## Computed surface energy and mean nearest-neighbour distance of selected films that contain oxygen

The table below gives the surface energy and mean nearest-neighbour distance of 12 films that contain oxygen, calculated with rigid-ion Morse in LAMMPS.

| crystal | crystal structure | film | surface energy (J/m²) | mean nearest-neighbour distance (Å) |
|---|---|---|---|---|
| CuScO2(11-20) | R-3m | 6.4 Å | 1.13 | 1.912 |
| MgGeO3(100) | C2/m | 11.6 Å | 1.16 | 1.851 |
| ZrTiO4(100) | C2/m | 10.4 Å | 1.27 | 1.940 |
| ZnO(110) | zinc blende | 8.0 Å | 1.29 | 1.924 |
| Sc2SnO5(001) | Cmcm | 5.2 Å | 1.47 | 1.988 |
| Sc2TiSiO7(010) | Cm | 8.6 Å | 1.52 | 1.752 |
| Mg2SnO4(100) | Pbam | 10.4 Å | 1.73 | 1.997 |
| SiGeO4(010) | P2_1/c | 8.6 Å | 1.89 | 1.710 |
| GeO2(100) | rutile | 15.6 Å | 2.10 | 1.851 |
| ZrZnO3(11-20) | R3c | 10.6 Å | 2.18 | 2.005 |
| GeSnO4(010) | Pmn2_1 | 9.3 Å | 2.32 | 1.887 |
| MgZn4O5(100) | C2/m | 4.3 Å | 2.88 | 1.908 |

The mean nearest-neighbour distance is largest for ZrZnO3(11-20) and smallest for SiGeO4(010), with values of 2.005 Å and 1.710 Å. Knowing the mean nearest-neighbour distance of a crystal here says little about its surface energy. The mean nearest-neighbour distance of CuScO2(11-20), 1.912 Å, is close to the 1.908 Å of MgZn4O5(100). Their values of the surface energy are well apart, 1.13 J/m² and 2.88 J/m².